I computed minimum direct gaps for 11 crystals that contain germanium with PBEsol0, using VASP 6.6.1. The results are in the table. The geometries come from an earlier r2SCAN relaxation. Unlike the other columns, the mean atomic mass needs no calculation. The formula gives it.

```
crystal       structure  minimum direct gap (eV)  mean atomic mass (u)
MgAu2GeSe4        I-42m                    0.637                 100.8
Ge3TeSe2           C2/c                    0.963                  83.9
MgAg2GeSe4        I-42m                    1.688                  78.6
MgCu2GeSe4        I-42m                    1.764                  67.5
TiGeSn2Se4S4         C2                    2.677                  66.8
ZrGeSn2Se4S4         C2                    2.984                  70.4
Li2MgGeSe4        I-42m                    3.305                  53.3
SiGeSn2Se4S4         C2                    3.490                  65.2
Na4GeO3              Cc                    3.665                  26.6
GeC                P3m1                    4.971                  42.3
Si3GeO8            Cmmm                    6.877                  23.7
```

Si3GeO8 has the largest minimum direct gap in the table, 6.877 eV. MgAu2GeSe4 has the smallest, 0.637 eV. The mean atomic mass and the minimum direct gap tend to move in opposite directions here. One exception: ZrGeSn2Se4S4 has a higher mean atomic mass than MgCu2GeSe4, 70.4 u against 67.5 u, but its minimum direct gap is larger, 2.984 eV against 1.764 eV. 8 crystals contain selenium. Their minimum direct gap averages 2.188 eV, against 5.171 eV for the remaining ones.